What follows is a set of 8 crystals of space group Pm, with the maximum zone-centre phonon frequency without LO shift, effective hole mass and shear modulus of each worked out by calculation with PBE in the unnamed plane-wave code.

```
crystal	max. phonon at Γ, no LO shift (cm⁻¹)	hole mass (mₑ)	shear modulus (GPa)
Mg2ZnCdTe4	251.0	0.31	14.0
Mg2ZnCdSe4	279.6	0.38	17.2
Mg2ZnCdS4	344.1	0.57	20.9
CaZn3O4	539.2	0.76	30.5
YAlGa2N4	696.8	2.97	61.7
Si4GePbN8	970.8	1.56	72.2
Si5GeN8	1016.6	1.11	111.1
Si4GeSnN8	1038.8	1.23	83.3
```

A higher shear modulus tends to go with a higher maximum zone-centre phonon frequency without LO shift in this table. The trend is not without exceptions. The shear modulus of Si5GeN8 is higher than that of Si4GeSnN8, 111.1 GPa compared with 83.3 GPa, but the maximum zone-centre phonon frequency without LO shift of Si5GeN8 is lower: 1016.6 cm⁻¹ against 1038.8 cm⁻¹.